# Electron affinity, band gap and ionisation energy of films that contain sulfur: calculated values

The table lists the electron affinity, band gap and ionisation energy of 13 films that contain sulfur, as calculated with r2SCAN+rVV10 in VASP. Prior to these calculations, all structures were relaxed with r2SCAN.

\begin{tabular}{lrrrrr}
\hline
crystal & crystal structure & film & electron affinity (eV) & band gap (eV) & ionisation energy (eV) \\
\hline
Lu2S3(0001) & R-3c & 12.0 Å & 4.86 & 2.7 & 7.522 \\
MgZn4S5(11-20) & R3m & 7.8 Å & 3.20 & 3.2 & 6.410 \\
ZnS(110) & zinc blende & 3.8 Å & 3.03 & 3.3 & 6.330 \\
TlS(100) & I4/mcm & 11.5 Å & 4.60 & 1.3 & 5.913 \\
HgS(110) & zinc blende & 16.7 Å & 5.26 & 0.5 & 5.753 \\
Mg2SeS(110) & P4/mmm & 13.3 Å & 2.80 & 2.9 & 5.689 \\
Cd2HgTe2S(010) & Imm2 & 8.9 Å & 4.52 & 1.0 & 5.522 \\
KInS2(11-20) & R-3m & 7.8 Å & 2.56 & 2.9 & 5.476 \\
GeSnSeS(11-20) & R3m & 6.0 Å & 4.17 & 0.9 & 5.103 \\
TlBS3(010) & P2\_1/c & 11.8 Å & 2.71 & 2.2 & 4.941 \\
ZrS2(100) & Pca2\_1 & 12.8 Å & 2.99 & 1.5 & 4.461 \\
CsLuS2(11-20) & R-3m & 7.9 Å & 1.59 & 2.8 & 4.436 \\
KHgS(001) & C2/m & 14.2 Å & 1.90 & 1.3 & 3.227 \\
\hline
\end{tabular}

Of all entries, Lu2S3(0001) has the highest ionisation energy, at 7.522 eV, while KHgS(001) has the lowest, at 3.227 eV. A tendency is seen for the ionisation energy to rise with the electron affinity: a larger electron affinity mostly goes with a higher ionisation energy.

This tendency is not followed by HgS(110) and MgZn4S5(11-20). Although HgS(110) has the larger electron affinity (5.26 eV, compared with 3.20 eV for MgZn4S5(11-20)), its ionisation energy of 5.753 eV is lower than the 6.410 eV of MgZn4S5(11-20). The electron affinity is nearly the same for ZnS(110) (3.03 eV) and ZrS2(100) (2.99 eV), but the ionisation energy differs clearly: 6.330 eV against 4.461 eV.